Data set of crystals that contain fluorine with bulk modulus and elastic constant C11

With PET-MAD-S 1.6 in UPET, the bulk modulus and elastic constant C11 were calculated for 8 crystals that contain fluorine. The table collects the results. Unlike the other columns, the mean atomic mass was not calculated but taken from the formula.

```
crystal   structure  mean atomic mass (u)  bulk modulus (GPa)  C11 (GPa)
In2SnF6       Fm-3m                    51                25.3         36
Zn3Br4F2     I4/mmm                    62                38.9         52
Sr2ClF3         R3m                    45                46.3         86
Na3Li2F5       R-3m                    18                59.0         91
SrCdSbF      P4/nmm                    85                47.9        102
Ca2PbF6       P-3m1                    45                79.0        118
SrCa2F6       P-3m1                    31                80.4        129
KWN2F        P4/mmm                    54               157.2        505
```

The highest bulk modulus in the table belongs to KWN2F, at 157.2 GPa, and the lowest to In2SnF6, at 25.3 GPa. A higher elastic constant C11 usually goes with a higher bulk modulus in this table, with some exceptions. Against this tendency, SrCdSbF has a higher elastic constant C11 than Na3Li2F5 (102 GPa against 91 GPa) but a lower bulk modulus (47.9 GPa against 59.0 GPa).